### Formation energy, band gap and mean nearest-neighbour distance of crystals that contain scandium

Each row gives the calculated formation energy, band gap and mean nearest-neighbour distance of one of 10 crystals that contain scandium (PBE, GPAW). Calculations of this kind leave open whether all these crystals can be made. Some are known only on paper.

```
crystal,structure,formation energy (eV/atom),band gap (eV),mean nearest-neighbour distance (Å)
ScAl3O6,P-3m1,-3.022,4.085,1.913
ScCuSO,Pmm2,-1.664,0.214,2.118
CaSc2HfO6,P4/mmm,-2.777,1.680,2.134
SrSc2HfO6,P4/mmm,-2.833,1.655,2.140
Sc2AlN3,Immm,-1.569,0.536,2.141
BaSc2HfO6,P4/mmm,-2.845,1.556,2.150
Sc4CN3,Pm-3m,-1.470,0.000,2.274
Sc2AlAs3,P-6m2,-0.864,0.000,2.725
ScGeSbSe4,I-4m2,-0.668,0.000,2.746
Lu2ScTl9,P-3m1,-0.120,0.000,3.316
```

Of all entries, Lu2ScTl9 has the largest mean nearest-neighbour distance, at 3.316 Å, while ScAl3O6 has the smallest, at 1.913 Å. Broadly, mean nearest-neighbour distance and band gap run opposite, so a larger mean nearest-neighbour distance usually means a smaller band gap. The trend fails for SrSc2HfO6 against ScCuSO. With the larger mean nearest-neighbour distance (2.140 Å against 2.118 Å), SrSc2HfO6 has the larger band gap (1.655 eV against 0.214 eV). Down one group (CaSc2HfO6 2.134 Å, SrSc2HfO6 2.140 Å, BaSc2HfO6 2.150 Å), the mean nearest-neighbour distance increases at every step.